**Computed density and lattice parameter a for a set of crystals of space group I4/m**

Calculations with PET-MAD-S 1.6+D3(BJ) in UPET 0.3.1 provided the density and lattice parameter a of 9 crystals of space group I4/m, which are presented in the following table. The mean atomic mass is determined by the formula of each crystal and is therefore independent of the calculations.

```
crystal,density (g/cm³),mean atomic mass (u),a (Å)
CsScTl2F6,5.87,70.1,6.4190
Ca2ScVO6,3.99,27.2,5.3781
Sr2TiSnO6,5.82,43.8,5.5857
Sr2HfTiO6,6.53,49.8,5.6052
CsRb2ScF6,3.84,46.3,6.4355
Sr2ScVO6,5.05,36.7,5.5301
YSc4N5,4.75,33.9,7.1984
CsNa2ScF6,3.09,33.8,6.2778
Sr2ZrTiO6,5.34,41.0,5.6158
```

In the majority of cases, the crystals of higher mean atomic mass are also those of higher density. CsRb2ScF6 and Sr2ScVO6 go against this tendency. CsRb2ScF6 has the higher mean atomic mass of the two (46.3 u against 36.7 u). Yet its density is lower: 3.84 g/cm³ against 5.05 g/cm³.

The lower density of CsRb2ScF6 despite its heavier atoms is explained by the room they occupy: the volume per atom is 20.01 Å³, compared with 12.06 Å³ for Sr2ScVO6. Crystals that contain titanium, 3 in number, show a mean density of 5.90 g/cm³, while the others show 4.43 g/cm³. With a density of 6.53 g/cm³, Sr2HfTiO6 stands at the top of the set. CsNa2ScF6 stands at the bottom, with 3.09 g/cm³.

Calculations of this kind do not establish whether all of these crystals can be made, and some of them exist only on paper.